## Poisson's ratio and elastic constant C12 of crystals that contain aluminium

Calculations with GFN1-xTB in tblite give the Poisson's ratio and elastic constant C12 of the 9 crystals that contain aluminium shown in the table.

```
crystal,Poisson's ratio,C12 (GPa)
AlIn2As2P5 (R3m),0.3414,84
Al2Ga4SbAs5 (P3m1),0.3535,59
AlAs (wurtzite),0.3201,54
Al4AsP3 (I-42m),0.2792,54
AlInP2 (P3m1),0.3149,51
GaAl3As4 (P3m1),0.3068,50
Al5As2P3 (R3m),0.2892,46
Al5SbP4 (I-4),0.2872,46
AlGa2P3 (I-4m2),0.2688,30
```

Al2Ga4SbAs5 has the highest Poisson's ratio in the table, at 0.3535, and AlGa2P3 the lowest, at 0.2688. In most cases the elastic constant C12 is higher where the Poisson's ratio is higher. GaAl3As4 departs from this: its Poisson's ratio is higher than that of Al4AsP3 (0.3068 against 0.2792), yet its elastic constant C12 is lower (50 GPa against 54 GPa). For the 6 crystals that contain phosphorus, the mean Poisson's ratio is 0.2968, against 0.3268 for the others.